For 7 crystals of three elements, the elastic constant C33, Young's modulus, band gap and elastic constant C13 given here were calculated with PBEsol, using VASP 6.6.1.

```
crystal	structure	C33 (GPa)	Young's modulus (GPa)	band gap (eV)	C13 (GPa)
KNaH2	P4/mmm	38.0	33.0	2.32	9
Y3GaN4	R-3m	331.7	189.7	0.60	95
CsRbI2	P-3m1	19.3	11.5	3.78	8
Co2NiSn	P4/mmm	256.3	218.4	0.00	156
Cr4AlGa	P4/nmm	302.1	273.0	0.00	139
Li2GaNi3	R-3m	197.7	139.0	0.00	65
Sc5AlN6	P31m	285.3	184.9	0.58	105
```

Co2NiSn shows the highest elastic constant C13 in the table (156 GPa), while the lowest belongs to CsRbI2 (8 GPa). In general, the elastic constant C13 tends to be higher where the Young's modulus is higher, though not in every case. Not every pair follows the pattern. For Y3GaN4 and Sc5AlN6, the Young's moduli are 189.7 GPa and 184.9 GPa, so Y3GaN4 has the higher Young's modulus, yet the elastic constants C13 are 95 GPa and 105 GPa, and the elastic constant C13 of Y3GaN4 is the lower one.